## Ionisation energy, band gap and mean nearest-neighbour distance for a set of single layers that contain chlorine

For this exercise we took 7 single layers that contain chlorine and calculated their ionisation energy, band gap and mean nearest-neighbour distance with LAK, using VASP. The results are in the table.

```
crystal  ionisation energy (eV)  band gap (eV)  mean nearest-neighbour distance (Å)
MgCl2                       8.8            7.3                               2.5022
ZnCl2                       8.4            5.5                               2.4841
CdCl2                       8.6            4.8                               2.6813
BiCl3                       8.2            3.9                               2.7531
LiBiCl4                     7.9            3.4                               2.6587
AgBiCl4                     6.9            2.2                               2.7438
CoCl2                       7.1            1.8                               2.4650
```

The largest mean nearest-neighbour distance in the table belonged to BiCl3, with 2.7531 Å, and the smallest to CoCl2, with 2.4650 Å. In this set of crystals, the mean nearest-neighbour distance told us little about the ionisation energy. We saw no clear pattern between them.